# Computed electron affinity, mean nearest-neighbour distance, ionisation energy and minimum direct gap for a set of single layers

This table summarises the electron affinity, mean nearest-neighbour distance, ionisation energy and minimum direct gap of 10 single layers. Each value comes from a PW91 calculation run in VASP.

```
crystal  electron affinity (eV)  mean nearest-neighbour distance (Å)  ionisation energy (eV)  minimum direct gap (eV)
GaInSe2                   4.446                               2.5295                     5.9                     1.59
GaInTe2                   4.078                               2.6780                     5.4                     1.40
HfO2                      3.054                               2.1044                     7.9                     5.11
HfSe2                     5.001                               2.6858                     5.6                     1.47
MoTe2                     3.888                               2.7383                     5.0                     1.06
GaInS2                    4.492                               2.3954                     6.4                     1.98
AuBr                      3.376                               2.4891                     5.5                     2.10
GeSn3O4                   2.765                               2.1636                     5.4                     2.68
WTeSe                     3.597                               2.6377                     4.9                     1.28
AuI                       2.919                               2.6330                     5.1                     2.34
```

The minimum direct gap ranges from 1.06 eV for MoTe2 to 5.11 eV for HfO2. There is a broad tendency for a larger mean nearest-neighbour distance to go with a smaller minimum direct gap. For HfSe2 and WTeSe the pattern is reversed: HfSe2 has the larger mean nearest-neighbour distance (2.6858 Å vs 2.6377 Å) but the larger minimum direct gap (1.47 eV vs 1.28 eV). The mean minimum direct gap is 1.25 eV among the 3 crystals that contain tellurium and 2.47 eV among the rest.